The table gives volume per atom and density for 17 crystals of space group P4mm, calculated with PBE in VASP. Mean atomic mass is not a calculated result. It follows from the formula.

<table>
<tr><th>crystal</th><th>mean atomic mass (u)</th><th>volume per atom (Å³)</th><th>density (g/cm³)</th></tr>
<tr><td>BeCd3S4</td><td>59</td><td>23.40</td><td>4.2</td></tr>
<tr><td>BiSe4</td><td>105</td><td>28.94</td><td>6.0</td></tr>
<tr><td>ZnBe4Se</td><td>30</td><td>13.17</td><td>3.8</td></tr>
<tr><td>In3Cu</td><td>102</td><td>33.22</td><td>5.1</td></tr>
<tr><td>HfW2Te2</td><td>160</td><td>23.81</td><td>11.2</td></tr>
<tr><td>AuSbSe3</td><td>111</td><td>27.31</td><td>6.8</td></tr>
<tr><td>OsWP3</td><td>93</td><td>16.65</td><td>9.3</td></tr>
<tr><td>ZrSnSe3</td><td>89</td><td>31.25</td><td>4.7</td></tr>
<tr><td>Mo2Sn3</td><td>110</td><td>24.34</td><td>7.5</td></tr>
<tr><td>MgHfO</td><td>73</td><td>15.45</td><td>7.8</td></tr>
<tr><td>PbTe</td><td>167</td><td>32.13</td><td>8.7</td></tr>
<tr><td>CaZrB2</td><td>38</td><td>15.36</td><td>4.1</td></tr>
<tr><td>Ga2Sn2O3</td><td>61</td><td>19.97</td><td>5.0</td></tr>
<tr><td>Ga3InSe2</td><td>80</td><td>28.13</td><td>4.7</td></tr>
<tr><td>LuGe3O</td><td>82</td><td>17.82</td><td>7.6</td></tr>
<tr><td>Al2GaP3</td><td>36</td><td>17.08</td><td>3.5</td></tr>
<tr><td>BeTe</td><td>68</td><td>20.99</td><td>5.4</td></tr>
</table>

- Crystals with a higher mean atomic mass mostly have a higher density as well.
- In3Cu goes against this. Its mean atomic mass is higher than that of MgHfO (102 u against 73 u), yet its density is lower (5.1 g/cm³ against 7.8 g/cm³).
- Why is In3Cu less dense than MgHfO when its atoms are heavier? They take up more room, at 33.22 Å³ per atom against 15.45 Å³. Density is mean atomic mass over volume per atom, and here the volume wins.
- The same holds for AuSbSe3 compared with OsWP3. The mean atomic mass of AuSbSe3, 111 u, is higher than the 93 u of OsWP3, yet its density, 6.8 g/cm³, is lower than 9.3 g/cm³.
- More room per atom makes AuSbSe3 less dense than OsWP3: 27.31 Å³, compared with 16.65 Å³. That outweighs the greater mean atomic mass of AuSbSe3, since density is mean atomic mass divided by volume per atom.
- HfW2Te2 has the highest density in the table, at 11.2 g/cm³, and Al2GaP3 the lowest, at 3.5 g/cm³.
- Taking the 3 crystals that contain tellurium, the density averages 8.4 g/cm³, against 5.7 g/cm³ for the remainder.